Crystals that contain niobium and their minimum optical phonon frequency and Debye temperature

We calculated the minimum optical phonon frequency and Debye temperature of 10 crystals that contain niobium with r2SCAN. The runs were done in GPAW. The table shows the results.

| crystal | structure | min. optical phonon at Γ (cm⁻¹) | elastic Debye temperature (K) |
|---|---|---|---|
| NbAl | Cmmm | 185.2 | 451.6 |
| NbAu3Te3Se | R3m | 34.7 | 159.0 |
| NbS | NiAs type | 145.1 | 527.7 |
| NbAg3Te3Se | R3m | 41.6 | 146.9 |
| Li3NbTe3Se | R3m | 35.4 | 118.3 |
| NbCu3Te3Se | R3m | 64.4 | 221.4 |
| NbB2 | P6/mmm | 424.7 | 871.1 |
| NbAs | I4_1md | 147.8 | 440.8 |
| NbSi2 | I4/mmm | 257.2 | 670.5 |
| NbFeSb | half-Heusler | 208.4 | 410.5 |

Crystals with a higher minimum optical phonon frequency mostly have a higher Debye temperature. Compare NbFeSb and NbS. NbFeSb has a higher minimum optical phonon frequency, 208.4 cm⁻¹ against 145.1 cm⁻¹. Yet its Debye temperature is lower, 410.5 K against 527.7 K. The largest value of the Debye temperature is 871.1 K, for NbB2. The smallest is 118.3 K, for Li3NbTe3Se.